For 10 films with (110) faces, ionisation energy, minimum direct gap and electron affinity were calculated with LDA in GPAW 26.7.0 and are given in the table. The crystal structures had been relaxed with r2SCAN beforehand.

```
crystal	crystal structure	film	ionisation energy (eV)	minimum direct gap (eV)	electron affinity (eV)
C(110)	diamond	18.9 Å, H-capped	3.2	2.0	1.1
SiGe(110)	zinc blende	21.8 Å, H-capped	4.4	0.8	3.6
TiCoBi(110)	half-Heusler	8.4 Å	4.5	0.3	4.2
SrCaTe2(110)	P4/mmm	12.9 Å	4.8	1.7	3.1
SnC(110)	zinc blende	5.4 Å, H-capped	4.8	2.5	2.6
RbBr(110)	rock salt	7.4 Å	5.5	3.4	2.1
ZnSe(110)	zinc blende	6.0 Å	5.9	1.8	4.1
HfSnS4(110)	Imma	5.1 Å	6.2	1.2	5.1
ZnS(110)	zinc blende	11.6 Å	6.3	2.2	4.1
ZrSnS4(110)	Imma	10.3 Å	6.4	1.0	5.4
```

- The minimum direct gap ranged from 0.3 eV for TiCoBi(110) to 3.4 eV for RbBr(110).
- Where the minimum direct gap was larger, the electron affinity was mostly smaller.
- ZnS(110) and SrCaTe2(110) did not fit the tendency. ZnS(110) had the larger minimum direct gap, 2.2 eV against 1.7 eV, and still the larger electron affinity, 4.1 eV against 3.1 eV.
- The tendency also failed for SnC(110) compared with C(110): the minimum direct gap was 2.5 eV for SnC(110) and 2.0 eV for C(110), so SnC(110) had the larger minimum direct gap, but the electron affinity of SnC(110) (2.6 eV) was larger than that of C(110) (1.1 eV).